Calculated interlayer binding energy and minimum direct gap, sheets that contain lead

This table holds interlayer binding energy and minimum direct gap of 6 sheets that contain lead. None of it is measured. I calculated everything with rev-vdW-DF2 in VASP.

| crystal | form | binding energy of the two layers (J/m²) | minimum direct gap (eV) |
|---|---|---|---|
| PbSe | turned 180°, Pb over Pb | 0.31 | 0.6 |
| PbSb2Te4 | parallel, Te over Sb | 0.31 | 0.5 |
| HgPbTe2 | parallel, Te over a hollow | 0.28 | 0.4 |
| PbBi2Te4 | parallel, Te over Te | 0.17 | 1.0 |
| PbBr2 | turned 180°, Br over a deeper Br | 0.17 | 2.7 |
| PbCl2 | parallel, Cl over a deeper Cl | 0.16 | 3.2 |

PbCl2 has the largest minimum direct gap in the table, 3.2 eV. HgPbTe2 has the smallest, 0.4 eV. A higher interlayer binding energy tends to go with a smaller minimum direct gap, though not in every case. PbSe and HgPbTe2 go against this. PbSe has the higher interlayer binding energy (0.31 J/m² against 0.28 J/m²), yet its minimum direct gap is larger: 0.6 eV against 0.4 eV. The 3 crystals that contain tellurium have a mean minimum direct gap of 0.6 eV. The others average 2.2 eV.